Calculated with mBJ in VASP, the minimum direct gaps of 10 crystals that contain silicon are listed here. Before these calculations, all structures had been relaxed with PBEsol. The mean atomic masses are fixed by the formulas and were not calculated.

| crystal | structure | mean atomic mass (u) | minimum direct gap (eV) |
|---|---|---|---|
| Ru4Si3Ge | R3 | 70.15 | 0.34 |
| SiGePb2O8 | P3 | 53.59 | 3.05 |
| LuScSi2O7 | C2 | 35.28 | 6.11 |
| Y2Si2O7 | P2_1/m | 31.45 | 7.29 |
| Y3Si6N11 | P4bm | 29.47 | 4.29 |
| Si2SnCO8 | Imm2 | 26.24 | 3.96 |
| Al2SiO5 | P-1 | 20.26 | 7.61 |
| SiO2 | C222_1 | 20.03 | 8.79 |
| SiO2 | P4_12_12 | 20.03 | 8.51 |
| SiCO4 | P2_1 | 17.35 | 8.49 |

The largest minimum direct gap is that of SiO2 (C222_1), at 8.79 eV, and the smallest is that of Ru4Si3Ge, at 0.34 eV. A larger minimum direct gap tends to go with a lower mean atomic mass, with some exceptions. An exception is LuScSi2O7. Its minimum direct gap, 6.11 eV, is larger than that of Si2SnCO8, 3.96 eV, but its mean atomic mass, 35.28 u, is higher than the 26.24 u of Si2SnCO8.